# Computed elastic constant C33, formation energy and elastic constant C13 of crystals that contain oxygen

The table contains 8 crystals that contain oxygen together with their elastic constant C33, formation energy and elastic constant C13, which were calculated with LDA in the unnamed plane-wave code.

\begin{tabular}{lrrr}
\hline
crystal & C33 (GPa) & formation energy (eV/atom) & C13 (GPa) \\
\hline
TeSO6 (R-3) & 390.91 & -0.9794 & 109.8 \\
CuSnO2 (P4mm) & 13.30 & -1.0131 & 24.0 \\
Zn5CdO6 (P3m1) & 239.58 & -1.5706 & 118.4 \\
CaWO4 (I4\_1/a) & 148.42 & -2.9662 & 52.6 \\
ScGaO3 (R-3) & 308.11 & -3.0120 & 139.4 \\
LaNbSi2O8 (I-4m2) & 457.38 & -3.1431 & 131.7 \\
LaYAl2O6 (P4/mmm) & 404.79 & -3.6633 & 134.8 \\
YSc2AlO6 (R3) & 264.47 & -3.6989 & 126.1 \\
\hline
\end{tabular}

TeSO6 came out with the highest formation energy, -0.9794 eV/atom, and YSc2AlO6 with the lowest formation energy, -3.6989 eV/atom. When the crystals were compared, those with a higher formation energy mostly had a lower elastic constant C13. The trend was broken by ScGaO3 and YSc2AlO6: although the formation energy of ScGaO3 (-3.0120 eV/atom) was higher than that of YSc2AlO6 (-3.6989 eV/atom), its elastic constant C13 (139.4 GPa) was higher than that of YSc2AlO6 (126.1 GPa).